The table below lists the minimum direct gap, volume per atom, maximum zone-centre phonon frequency without LO shift and minimum optical phonon frequency of 6 crystals of space group R-3, all calculated with HSE06+D3 in VASP 6.6.1.

```
crystal   minimum direct gap (eV)  volume per atom (Å³)  max. phonon at Γ, no LO shift (cm⁻¹)  min. optical phonon at Γ (cm⁻¹)
S                            3.51                  26.0                                497.87                               66
AsCl3                        5.10                  34.4                                412.56                               29
ZrCu2Cl6                     3.18                  24.4                                326.59                               49
Cu2GeCl6                     2.10                  22.2                                305.94                               47
Cu2SnCl6                     2.31                  24.1                                303.23                               59
Se                           2.64                  29.6                                265.50                               60
```

In most cases, a crystal with a larger minimum direct gap also has a larger volume per atom. Compared with Se, S has the larger minimum direct gap (3.51 eV against 2.64 eV). Even so, its volume per atom is smaller: 26.0 Å³ against 29.6 Å³.